Crystals of space group R3m: transverse speed of sound and bulk modulus

This table contains transverse speed of sound and bulk modulus of 13 crystals of space group R3m. The values come from SevenNet-0 calculations run in SevenNet. The mean atomic mass is not a calculated result. It follows from the chemical formula.

| crystal | transverse speed of sound (km/s) | bulk modulus (GPa) | mean atomic mass (u) |
|---|---|---|---|
| In7Ni4Sb | 1.574 | 77 | 96.69 |
| HfVWC2 | 2.628 | 267 | 87.46 |
| MgInAsSe | 2.040 | 41 | 73.25 |
| AlGa4SbAs4 | 2.152 | 53 | 72.73 |
| ZnGeAs2 | 1.421 | 51 | 71.96 |
| Zn2Cd2SeS3 | 2.041 | 57 | 66.34 |
| Al3GaCd4As4S4 | 2.049 | 55 | 64.26 |
| Cs3RbLi2In2Cl12 | 1.264 | 15 | 57.66 |
| BaScNbSnO6 | 2.628 | 112 | 48.99 |
| Zn4CdO5 | 2.318 | 120 | 45.39 |
| CsRbCl2O6 | 1.273 | 13 | 38.53 |
| CaZnFe4O8 | 3.381 | 134 | 32.63 |
| Al2PN | 3.586 | 85 | 24.74 |

Al2PN has the highest transverse speed of sound, at 3.586 km/s. Cs3RbLi2In2Cl12 has the lowest, at 1.264 km/s. Crystals with a higher bulk modulus tend to have a higher transverse speed of sound as well. Compared with AlGa4SbAs4, In7Ni4Sb has a higher bulk modulus (77 GPa against 53 GPa) but a lower transverse speed of sound (1.574 km/s against 2.152 km/s), contrary to the tendency. Likewise, HfVWC2 has a higher bulk modulus than Al2PN (267 GPa against 85 GPa) and yet a transverse speed of sound that is lower (2.628 km/s against 3.586 km/s). Of the crystals listed, 3 contain indium. Their mean transverse speed of sound is 1.626 km/s, against 2.348 km/s for the others.